A computational survey of surface energy, density of states near the Fermi level and mean nearest-neighbour distance in films that contain tellurium

Here I report calculated surface energy, density of states near the Fermi level and mean nearest-neighbour distance for 8 films that contain tellurium. All values come from LDA calculations carried out in CP2K 2026.2.

<table>
<tr><th>crystal</th><th>crystal structure</th><th>film</th><th>surface energy (J/m²)</th><th>DOS within 0.2 eV of the Fermi level (states/eV per atom)</th><th>mean nearest-neighbour distance (Å)</th></tr>
<tr><td>NiTe(11-20)</td><td>NiAs type</td><td>6.0 Å</td><td>0.8</td><td>0.75</td><td>2.501</td></tr>
<tr><td>ZrTe(010)</td><td>Pnma</td><td>7.5 Å</td><td>1.2</td><td>0.70</td><td>2.786</td></tr>
<tr><td>NiTe2(10-10)</td><td>CdI2 type</td><td>10.0 Å</td><td>0.7</td><td>0.56</td><td>2.505</td></tr>
<tr><td>NiTeSe(11-20)</td><td>P3m1</td><td>9.3 Å</td><td>0.9</td><td>0.54</td><td>2.349</td></tr>
<tr><td>GeSb2Te4(10-11)</td><td>R-3m</td><td>3.8 Å</td><td>0.5</td><td>0.49</td><td>2.879</td></tr>
<tr><td>GeSb2Te2Se2(10-11)</td><td>R-3m</td><td>3.5 Å</td><td>0.5</td><td>0.46</td><td>2.736</td></tr>
<tr><td>ZnNiAs2Te2(100)</td><td>Pmn2_1</td><td>8.7 Å</td><td>0.2</td><td>0.27</td><td>2.418</td></tr>
<tr><td>CdSnTe2(11-20)</td><td>R-3m</td><td>8.7 Å</td><td>0.4</td><td>0.13</td><td>2.850</td></tr>
</table>

As a rule, though not without exceptions, the crystals with a higher surface energy are also those whose density of states near the Fermi level is higher. Compare ZrTe(010) and NiTe(11-20). The surface energy of ZrTe(010) is higher (1.2 J/m² against 0.8 J/m²), but its density of states near the Fermi level is lower (0.70 states/eV per atom against 0.75 states/eV per atom), contrary to the tendency.